Each row gives substitution energy, distance to the site's neighbours and change in volume per atom for one of 16 sulfur-doped crystals. The values come from PBEsol calculations in VASP.

```
crystal	crystal structure	defect	substitution energy (eV)	mean distance to neighbours (Å)	change in volume (%)
MgTe	wurtzite	S-doped, cell of 36 atoms	-0.95	2.504	-2.168
Al4AsP3	R3m	S-doped, cell of 32 atoms	-0.21	2.438	-1.246
Cd2TeSe	R3m	S-doped, cell of 28 atoms	0.00	2.574	-0.876
Ba2Bi2Se3O2	C2/m	S-doped, cell of 27 atoms	0.01	2.790	-0.694
KFeCl4	P2_1/c	S-doped, cell of 24 atoms	2.19	2.027	-0.597
ZrRuP	Pnma	S-doped, cell of 24 atoms	0.62	2.591	-0.306
Al2B3As5	R3m	S-doped, cell of 30 atoms	0.94	2.351	0.274
In3AsP2	I-4m2	S-doped, cell of 30 atoms	0.03	2.629	0.394
NaCl	Immm	S-doped, +0.75% biaxial strain in the (110) plane, cell of 32 atoms	3.53	2.855	0.997
GaIn2N3	P6_3mc	S-doped, cell of 36 atoms	0.61	2.422	3.263
Sc3AlN4	Cmmm	S-doped, cell of 32 atoms	1.76	2.373	3.275
GaAgO2	R-3m	S-doped, cell of 28 atoms	2.78	2.275	4.072
Ca3GeO	Pm-3m	S-doped, cell of 40 atoms	3.84	2.528	4.341
Ge3N4	Fd-3m	S-doped, cell of 28 atoms	2.49	2.316	4.952
BC2N	Pmm2	S-doped, cell of 32 atoms	9.93	1.882	5.989
NaF	rock salt	S-doped, cell of 32 atoms	6.50	2.568	6.534
```

The substitution energy and the change in volume per atom tend to increase together in this table. An exception: S-doped KFeCl4 has a higher substitution energy than S-doped GaIn2N3 (2.19 eV against 0.61 eV), yet its change in volume per atom of -0.597 % is smaller than the 3.263 % of S-doped GaIn2N3.

The mean change in volume per atom is 4.370 % for crystals that contain nitrogen, of which there are 4. For the rest it is 0.894 %. S-doped NaF and S-doped MgTe mark the two ends of the change in volume per atom range. The value is 6.534 % for S-doped NaF and -2.168 % for S-doped MgTe. Compare S-doped ZrRuP (substitution energy 0.62 eV, change in volume per atom -0.306 %) with S-doped GaIn2N3 (substitution energy 0.61 eV, change in volume per atom 3.263 %). The substitution energies are close, the changes in volume per atom clearly differ.